Using the unnamed code with PBE, we calculated the lattice parameter a, density and formation energy of 8 crystals of space group Pmmm that contain ruthenium. The results are tabulated here. The mean atomic mass is not a calculated result but follows from the formula.

```
crystal	a (Å)	density (g/cm³)	mean atomic mass (u)	formation energy (eV/atom)
CoPdPtRu	3.7964	13.6	115	0.1482
Ti2NbRu4W	3.0333	10.7	97	-0.3690
Ti2TaNbRu4	3.1047	10.5	97	-0.5099
Al3RhRu2	2.9997	7.9	64	-0.8122
Al6CoRh3Ru2	2.9999	7.7	61	-0.8770
Al3CoRu2	2.9817	7.3	57	-0.6276
TiAl3Ru2	3.1187	6.3	55	-0.5174
Al7Cu4Ru	4.2181	4.7	45	-0.1256
```

Crystals with a higher formation energy tend to have a larger lattice parameter a as well. This does not hold for Ti2NbRu4W and TiAl3Ru2: Ti2NbRu4W has the higher formation energy (-0.3690 eV/atom against -0.5174 eV/atom), but its lattice parameter a is smaller (3.0333 Å against 3.1187 Å). We find the smallest lattice parameter a for Al3CoRu2, 2.9817 Å, and the largest for Al7Cu4Ru, 4.2181 Å. Volumes from PBE are usually slightly larger than measured ones, so densities come out slightly too low.